In the table, calculated values of the change in volume per atom and distance to the site's neighbours are given for 8 point defects in crystals that contain cadmium. The calculations were performed with VASP 6.6.1 at the PBE level.

| crystal | crystal structure | defect | change in volume (%) | mean distance to neighbours (Å) |
|---|---|---|---|---|
| Mg2Cd | Cmcm | Zn-doped, cell of 36 atoms | -0.722 | 3.10 |
| Cd2TeSe | P3m1 | Bi-doped, cell of 36 atoms | 0.452 | 2.88 |
| ZnCd3Te2Se2 | P3m1 | In-doped, cell of 32 atoms | 0.884 | 2.86 |
| CdAgSb | half-Heusler | S-doped, cell of 24 atoms | -1.227 | 2.81 |
| CdHgTeSe | R3m | Ga-doped, cell of 28 atoms | -0.282 | 2.63 |
| ZnCd2SeS2 | P3m1 | 12.5% As | 1.057 | 2.57 |
| Mg2Zn3CdS6 | P3m1 | Cu-doped, cell of 36 atoms | -1.334 | 2.32 |
| Zn5CdO6 | P3m1 | Al-doped, cell of 36 atoms | -0.515 | 1.82 |

Among the crystals listed, the distance to the site's neighbours is largest for Zn-doped Mg2Cd, at 3.10 Å, and smallest for Al-doped Zn5CdO6, at 1.82 Å. Within this table, the distance to the site's neighbours shows no recognisable trend with the change in volume per atom.